Change in volume per atom, maximum atomic spin moment, gap between filled and empty levels and distance to the site's neighbours of point defects in crystals that contain germanium

Each row of the table is one of 6 point defects in crystals that contain germanium, and the columns give the change in volume per atom, maximum atomic spin moment, gap between filled and empty levels and distance to the site's neighbours. These numbers were not measured but calculated, with rVV10 in the unnamed code.

```
crystal,crystal structure,defect,change in volume (%),max. spin moment of an atom (μB),gap between filled and empty levels (eV),mean distance to neighbours (Å)
GeS2,P4_2/nmc,"V-doped, cell of 24 atoms",0.5,0.8,0.06,2.2116
PdGeS3,C2/m,"Bi-doped, cell of 30 atoms",2.4,0.2,0.10,2.6649
GeSb2Te4,R3m,"Pd-doped, cell of 28 atoms",-3.0,0.3,0.00,2.8903
GeSe,Pnma,6.25% Nb,-1.0,1.7,0.00,2.6812
Ge2SeS,P2_1/m,"Al-doped, cell of 32 atoms",-0.6,0.1,0.19,2.4269
GeBi2Te4,R-3m,"Ti-doped, cell of 28 atoms",-1.5,0.9,0.03,2.9169
```

Comparing any two crystals in the table, the one with the larger gap between filled and empty levels will usually have the smaller maximum atomic spin moment. This is a general pattern rather than a rule without exceptions. One exception is given by Ti-doped GeBi2Te4 and Pd-doped GeSb2Te4, with values of gap between filled and empty levels of 0.03 eV and 0.00 eV and values of maximum atomic spin moment of 0.9 μB and 0.3 μB. Here the crystal with the larger gap between filled and empty levels, Ti-doped GeBi2Te4, has the larger maximum atomic spin moment. Taking the mean maximum atomic spin moment over the 3 crystals that contain sulfur gives 0.4 μB. For the remaining crystals, the mean is 1.0 μB. The crystal with the largest maximum atomic spin moment is GeSe with 6.25% Nb (1.7 μB), and the one with the smallest maximum atomic spin moment is Al-doped Ge2SeS (0.1 μB).